Here are 19 crystals of space group P6_3/mmc with their formation energy and volume per atom. Every value comes from a PBE calculation run in VASP 6.6.1.

| crystal | formation energy (eV/atom) | volume per atom (Å³) |
|---|---|---|
| CaV9Rh | 0.323 | 16.34 |
| Zr6Hf4Cr3Ge | -0.026 | 20.23 |
| MgZn | -0.076 | 18.22 |
| Ta2Ga | -0.101 | 17.05 |
| CaFeSi | -0.128 | 19.47 |
| HfVFe4 | -0.182 | 13.13 |
| Cr3Al9Si | -0.183 | 14.70 |
| TaFe2 | -0.204 | 12.94 |
| Lu3AlFe6Ni2 | -0.235 | 14.69 |
| CaAl9Ni | -0.242 | 17.90 |
| Zr2V3Ru | -0.260 | 16.63 |
| Rh3W | -0.280 | 14.35 |
| ZrTa2Co3B5 | -0.344 | 11.45 |
| Sc2Pb | -0.345 | 23.76 |
| Zr3Co3C5 | -0.357 | 11.20 |
| Zr2GaCo3 | -0.435 | 14.40 |
| BaTiTe3 | -1.065 | 32.56 |
| Hf4AlN3 | -1.437 | 13.72 |
| KCl | -1.940 | 39.82 |

In this table, volume per atom and formation energy show no clear connection.